The table below lists lattice parameter b, maximum zone-centre phonon frequency without LO shift and band gap for 7 crystals of space group Cmmm, calculated with BLYP in SIESTA.

```
crystal,b (Å),"max. phonon at Γ, no LO shift (cm⁻¹)",band gap (eV)
NbMo,4.667,220.6,0.0
NbRe,4.601,214.4,0.0
VRuO4,6.703,674.0,0.0
NbW,4.623,208.7,0.0
TiSiO4,6.427,813.1,1.1
ZrSiO4,6.682,796.7,1.3
HfSiO4,6.637,814.8,1.8
```

Crystals with a higher maximum zone-centre phonon frequency without LO shift tend to have a larger band gap as well, though not without exceptions. TiSiO4 and ZrSiO4 do not fit the tendency. The maximum zone-centre phonon frequency without LO shift of TiSiO4 is higher (813.1 cm⁻¹ against 796.7 cm⁻¹), while its band gap is smaller (1.1 eV against 1.3 eV). The highest maximum zone-centre phonon frequency without LO shift in the table belongs to HfSiO4 (814.8 cm⁻¹), the lowest to NbW (208.7 cm⁻¹).